Calculated gap between filled and empty levels, outward shift of the neighbours and maximum shift of a host atom: gallium vacancies in crystals that contain nitrogen

What the table holds is the gap between filled and empty levels, outward shift of the neighbours and maximum shift of a host atom of 7 gallium vacancies in crystals that contain nitrogen, and every value comes from a PBE calculation run in Quantum ESPRESSO.

```
crystal    crystal structure                                      defect  gap between filled and empty levels (eV)  mean outward shift of neighbours (Å)  max. shift of a host atom (Å)
GaAlN2                  P3m1                Ga vacancy, cell of 35 atoms                                      0.23                                   0.2                           0.19
Ga3AlN4                P-43m                Ga vacancy, cell of 31 atoms                                      0.42                                   0.2                           0.19
Ga3InN4                   Pm  Ga vacancy (site 3 of 3), cell of 31 atoms                                      0.18                                   0.3                           0.31
GaInN2                Pmc2_1                Ga vacancy, cell of 31 atoms                                      0.23                                   0.3                           0.32
Al2GaInN4                 Cm  Ga vacancy (site 1 of 2), cell of 31 atoms                                      0.00                                   0.3                           0.33
AlGaIn2N4              I-42m                Ga vacancy, cell of 31 atoms                                      0.00                                   0.4                           0.43
GaIn3N4                   Pm                Ga vacancy, cell of 31 atoms                                      0.17                                   0.4                           0.45
```

There's a trend here: go to a larger maximum shift of a host atom and the gap between filled and empty levels tends to be smaller. Take the Ga vacancy in GaIn3N4 and the Ga vacancy in Al2GaInN4, though. The maximum shift of a host atom of the Ga vacancy in GaIn3N4 is larger, 0.45 Å to 0.33 Å, but its gap between filled and empty levels, at 0.17 eV, is larger than the 0.00 eV of the Ga vacancy in Al2GaInN4.